UPET 0.3.1 was used with PET-MAD-S 1.6+D3(BJ) to calculate minimum optical phonon frequency, maximum zone-centre phonon frequency without LO shift and mean nearest-neighbour distance. The calculations cover 10 crystals that contain sulfur. The table below gives the results. The chemical formula alone gives the mean atomic mass. It is listed for reference, not as a calculated result.

```
crystal             min. optical phonon at Γ (cm⁻¹)  max. phonon at Γ, no LO shift (cm⁻¹)  mean atomic mass (u)  mean nearest-neighbour distance (Å)
In3Se2S (Cm)                                     38                                299.32                  89.1                                 2.58
GaCd2AuS4 (I-42m)                               -45                                342.59                  77.5                                 2.37
LiSbS2 (P-3m1)                                   69                                338.74                  48.2                                 2.70
Zn2Cd3Te3S2 (R3m)                                15                                314.36                  91.5                                 2.56
Ge2Sn2Se7S (Cm)                                  24                                319.36                  80.6                                 2.58
Sb4Te3S3 (Cm)                                    13                                258.75                  96.6                                 2.76
PtSnSe2S2 (C2/m)                                 88                                321.59                  89.3                                 2.48
W2MoS6 (P3m1)                                    21                                443.35                  72.9                                 2.41
Al8Te2Se3S3 (P3m1)                               11                                454.48                  50.3                                 2.45
ZrHfTi2S8 (P3m1)                                 20                                379.10                  51.8                                 2.49
```

Crystals with a higher maximum zone-centre phonon frequency without LO shift mostly have a smaller mean nearest-neighbour distance. Compare LiSbS2 with Zn2Cd3Te3S2. The maximum zone-centre phonon frequency without LO shift is 338.74 cm⁻¹ for LiSbS2 and 314.36 cm⁻¹ for Zn2Cd3Te3S2, so it is higher for LiSbS2. The mean nearest-neighbour distance is 2.70 Å for LiSbS2 and 2.56 Å for Zn2Cd3Te3S2, which is larger for LiSbS2. Of all crystals in the table, Sb4Te3S3 has the largest mean nearest-neighbour distance, with 2.76 Å. GaCd2AuS4 has the smallest, with 2.37 Å.

The phonon table lists imaginary frequencies as negative numbers. Where such a value appears, the structure is not stable as given.